# Computed bulk modulus, minimum direct gap and volume per atom across crystals that contain aluminium

This table summarizes bulk modulus, minimum direct gap and volume per atom of 9 crystals that contain aluminium, as computed at the vdW-DF-cx level with SIESTA.

\begin{tabular}{lrrrr}
\hline
crystal & structure & bulk modulus (GPa) & minimum direct gap (eV) & volume per atom (Å³) \\
\hline
Sc2AlGaN4 & P4/mmm & 207.1 & 0.77 & 10.36 \\
Sc2AlInN4 & P4/mmm & 191.7 & 0.83 & 11.15 \\
Sc2AlN3 & I-4m2 & 159.7 & 2.37 & 13.06 \\
LiZrAlPd & F-43m & 121.5 & 0.94 & 15.91 \\
CaAl2S4 & spinel & 73.0 & 2.62 & 21.17 \\
Al3CuP2Te2 & P-4m2 & 68.0 & 0.65 & 24.18 \\
Al2SbAs & P-4m2 & 59.2 & 0.76 & 26.49 \\
AlCdSbSe & R3m & 51.3 & 0.53 & 29.20 \\
KNaAl2Te4 & I422 & 24.6 & 1.53 & 30.40 \\
\hline
\end{tabular}

Volumes per atom range from 10.36 Å³ for Sc2AlGaN4 to 30.40 Å³ for KNaAl2Te4. The ranking by bulk modulus is the inverse of the ranking by volume per atom for every entry. A mean volume per atom of 11.52 Å³ is found for the 3 crystals that contain nitrogen. The remaining crystals average 24.56 Å³.